Calculated density and Fermi velocity for crystals with the Heusler structure

For 18 crystals with the Heusler structure we calculated the density and Fermi velocity with HSE06 in the unnamed code, and the table collects those values.

```
crystal	density (g/cm³)	mean Fermi velocity (×10⁵ m/s)
AgPd2Sn	10.911	11.56
LiPd2Sn	9.040	10.83
Al2NiPt	9.711	10.50
MgScAu2	10.382	8.93
HfInCu2	10.717	8.80
MgScZn2	4.638	8.58
NiPd2Sn	10.814	8.46
LiCo2Ge	7.822	7.84
ScInCu2	7.244	7.57
TaNbW2	15.987	7.21
MgScAg2	6.150	6.48
TiTaW2	15.181	6.20
MgScCu2	4.944	6.03
Al2PtIr	13.192	5.96
Al2RhIr	10.975	5.90
HfAlNi2	9.663	4.72
V2CrFe	7.508	4.29
Al2CoIr	10.238	4.19
```

For Fermi velocity and density, there's no clear pattern across the table. The 5 crystals that contain scandium have a mean density of 6.672 g/cm³, and the rest have one of 10.905 g/cm³.